Elastic constant C33, elastic constant C44 and density for crystals of space group P-4m2

The following elastic constant C33, elastic constant C44 and density of 13 crystals of space group P-4m2 come from calculations I ran in UPET with PET-OMat-S. The mean atomic mass needs no calculation. I derived it from the formula of each crystal.

\begin{tabular}{lrrrr}
\hline
crystal & C33 (GPa) & mean atomic mass (u) & C44 (GPa) & density (g/cm³) \\
\hline
MnFeNi3Pt3 & 259.6 & 109 & 109.5 & 13.72 \\
TiNb3Co8 & 319.3 & 67 & 123.6 & 8.80 \\
Hf3WO8 & 302.6 & 71 & 54.5 & 10.65 \\
MnFeNi3Cu3 & 198.7 & 60 & 95.2 & 8.51 \\
Hf3TiMo8 & 261.8 & 113 & 68.1 & 10.51 \\
MnCo2Ni4Ru & 222.0 & 64 & 123.5 & 9.18 \\
Ti3VO8 & 187.4 & 27 & 39.6 & 3.82 \\
Y2MnIrPb2 & 134.6 & 140 & 18.6 & 9.78 \\
Zn3HgSe4 & 72.1 & 89 & 32.4 & 5.85 \\
Mn3Al2Co3 & 163.3 & 49 & 96.2 & 6.73 \\
Ca2Pb3Sb3 & 46.9 & 133 & 4.3 & 7.53 \\
Co3Ni3Ru2 & 252.9 & 69 & 135.3 & 9.87 \\
Ni2SbBr & 148.4 & 80 & 10.2 & 6.38 \\
\hline
\end{tabular}

On the whole, the elastic constant C33 rises with the elastic constant C44, though not for every pair. MnCo2Ni4Ru and Hf3WO8 go against this: MnCo2Ni4Ru has the higher elastic constant C44 of the two (123.5 GPa against 54.5 GPa), yet its elastic constant C33 is lower (222.0 GPa against 302.6 GPa). I see the same kind of exception when comparing Zn3HgSe4 with Ni2SbBr. The elastic constant C44 of Zn3HgSe4 is higher, 32.4 GPa against 10.2 GPa, yet the elastic constant C33 of Zn3HgSe4 is lower, 72.1 GPa against 148.4 GPa for Ni2SbBr. Taking only the 3 crystals that contain titanium, the mean elastic constant C33 is 256.2 GPa, compared with 180.1 GPa for all other entries.